# Minimum direct gap and effective hole mass of crystals of three elements: calculated values

We calculated the minimum direct gap and effective hole mass of 10 crystals of three elements using revPBE as implemented in SIESTA. The table below collects the values. The atomic positions and cells came from an earlier relaxation with PBE. The mean atomic mass in the table was not a result of the calculations. It followed directly from the chemical formula.

\begin{tabular}{lrrrr}
\hline
crystal & structure & minimum direct gap (eV) & hole mass (mₑ) & mean atomic mass (u) \\
\hline
B6Sb5N & P31m & 0.7 & 0.323 & 57 \\
Sc2AlN3 & C2/m & 1.0 & 0.420 & 26 \\
CdPbTe2 & R3m & 1.3 & 0.595 & 144 \\
TiSiO4 & I4\_1md & 1.5 & 1.687 & 23 \\
TiWO5 & Pmn2\_1 & 1.9 & 2.397 & 45 \\
Ta2Zn2O7 & Fd-3m & 2.2 & 1.332 & 55 \\
Si7SnC8 & P3m1 & 2.6 & 0.602 & 26 \\
MgGeO3 & C2/c & 2.7 & 2.181 & 29 \\
Sc2Zn2O5 & P6\_3/mmc & 2.7 & 0.883 & 33 \\
ZrTi3O8 & Cm & 2.9 & 3.422 & 30 \\
\hline
\end{tabular}

Among these crystals, ZrTi3O8 had the largest effective hole mass, at 3.422 mₑ, and B6Sb5N the smallest, at 0.323 mₑ. Where the minimum direct gap was larger, the effective hole mass was usually larger too.

One exception was Sc2Zn2O5 compared with TiWO5. Its minimum direct gap was larger, at 2.7 eV versus 1.9 eV, but its effective hole mass, at 0.883 mₑ, was smaller than the 2.397 mₑ of TiWO5. For the 3 crystals that contain titanium, the average effective hole mass was 2.502 mₑ. The remaining crystals averaged 0.905 mₑ.